Minimum direct gaps of crystals of space group P4mm

Below are 6 crystals of space group P4mm. Their minimum direct gaps were calculated using LDA (VWN) as implemented in FLEUR MaX-R8.1. All structures were relaxed with r2SCAN before these calculations. Note on the columns: the mean atomic mass is taken from the formula, not calculated.

```
crystal	minimum direct gap (eV)	mean atomic mass (u)
CaTi2PbO6	2.8	43.90
PbTiO3	2.7	60.61
PbZrO3	2.6	69.28
HfSnPb2O6	2.5	80.76
BaCaTi2O6	2.3	36.91
ZrSnO3	2.1	51.59
```

The values give no clear sign that mean atomic mass and minimum direct gap are connected in this set. CaTi2PbO6 has the largest minimum direct gap in the table (2.8 eV), and ZrSnO3 the smallest minimum direct gap (2.1 eV).